### Surface energy and mean nearest-neighbour distance of films that contain nitrogen

The table below lists the surface energy and mean nearest-neighbour distance of 17 films that contain nitrogen, calculated with SevenNet-l3i5+D3(BJ) in SevenNet.

<table>
<tr><th>crystal</th><th>crystal structure</th><th>film</th><th>surface energy (J/m²)</th><th>mean nearest-neighbour distance (Å)</th></tr>
<tr><td>Sr2NF(11-20)</td><td>R-3m</td><td>5.7 Å</td><td>1.22</td><td>2.474</td></tr>
<tr><td>YSc2In3N6(100)</td><td>C2/m</td><td>7.0 Å</td><td>1.35</td><td>2.269</td></tr>
<tr><td>GdY2N3(11-20)</td><td>P-3m1</td><td>3.4 Å</td><td>1.63</td><td>2.173</td></tr>
<tr><td>InN(10-10)</td><td>wurtzite</td><td>9.3 Å</td><td>1.45</td><td>2.113</td></tr>
<tr><td>YSc2In2N5(100)</td><td>C2/m</td><td>4.7 Å</td><td>2.25</td><td>2.102</td></tr>
<tr><td>Os2P2NCl(010)</td><td>Pc</td><td>11.2 Å</td><td>0.35</td><td>2.076</td></tr>
<tr><td>ScGaIn2N4(11-20)</td><td>R-3m</td><td>6.4 Å</td><td>1.64</td><td>2.055</td></tr>
<tr><td>YAl2N3(100)</td><td>P2_1/m</td><td>16.7 Å</td><td>3.18</td><td>1.981</td></tr>
<tr><td>AlGa2N3(11-20)</td><td>P3m1</td><td>7.9 Å</td><td>2.28</td><td>1.880</td></tr>
<tr><td>MgGeN2(11-20)</td><td>P3m1</td><td>8.0 Å</td><td>1.46</td><td>1.871</td></tr>
<tr><td>ZnGeN2(11-20)</td><td>R3m</td><td>8.1 Å</td><td>1.54</td><td>1.857</td></tr>
<tr><td>Al5GaN6(10-10)</td><td>P31m</td><td>9.4 Å</td><td>2.69</td><td>1.852</td></tr>
<tr><td>Ge3N4(0001)</td><td>P6_3/m</td><td>7.7 Å</td><td>2.28</td><td>1.806</td></tr>
<tr><td>ZnSiN2(11-20)</td><td>R3m</td><td>4.5 Å</td><td>1.74</td><td>1.752</td></tr>
<tr><td>SiGeN2O(010)</td><td>Cm</td><td>6.0 Å</td><td>2.15</td><td>1.689</td></tr>
<tr><td>Si3N4(0001)</td><td>P6_3/m</td><td>5.9 Å</td><td>3.00</td><td>1.658</td></tr>
<tr><td>WN2(11-20)</td><td>P-6m2</td><td>5.8 Å</td><td>2.88</td><td>1.578</td></tr>
</table>

As a rule, the surface energy tends to be lower where the mean nearest-neighbour distance is larger. An example that does not fit is YAl2N3(100), whose mean nearest-neighbour distance (1.981 Å) is larger than that of SiGeN2O(010) (1.689 Å), although its surface energy (3.18 J/m²) is higher than that of SiGeN2O(010) (2.15 J/m²). At the top of the range in surface energy sits YAl2N3(100) with 3.18 J/m², and at the bottom Os2P2NCl(010) with 0.35 J/m².